# Mean nearest-neighbour distance, maximum atomic spin moment and density of states near the Fermi level of films with (0001) faces

The table below lists the mean nearest-neighbour distance, maximum atomic spin moment and density of states near the Fermi level of 8 films with (0001) faces, all calculated with PBE in VASP.

```
crystal,crystal structure,film,mean nearest-neighbour distance (Å),max. spin moment of an atom (μB),DOS within 0.2 eV of the Fermi level (states/eV per atom)
Tb(0001),–,"9 Å, Tb at the surface",3.52,5.85,5.50
LaSm2(0001),–,"9 Å, Sm at the surface",3.76,5.74,5.48
Fe2Ni2W(0001),–,"8 Å, W at the surface",2.35,2.45,1.12
Co(0001),P6_3/mmc,14.1 Å,2.44,1.71,0.90
Co5Ag2(0001),–,"14 Å, Ag at the surface",2.45,1.60,0.77
Co3W(0001),P6_3/mmc,6.1 Å,2.48,0.78,0.99
NiIr2(0001),CdI2 type,6.4 Å,2.57,0.77,1.57
Ni(0001),hcp,18.4 Å,2.48,0.65,2.08
```

The table spans mean nearest-neighbour distance values from 2.35 Å for Fe2Ni2W(0001) up to 3.76 Å for LaSm2(0001). In most cases, the crystals with a higher density of states near the Fermi level also show a larger mean nearest-neighbour distance. Exceptions exist. For Fe2Ni2W(0001), the density of states near the Fermi level is 1.12 states/eV per atom and the mean nearest-neighbour distance 2.35 Å, for Co5Ag2(0001) they are 0.77 states/eV per atom and 2.45 Å, so the density of states near the Fermi level of Fe2Ni2W(0001) is higher while its mean nearest-neighbour distance is smaller.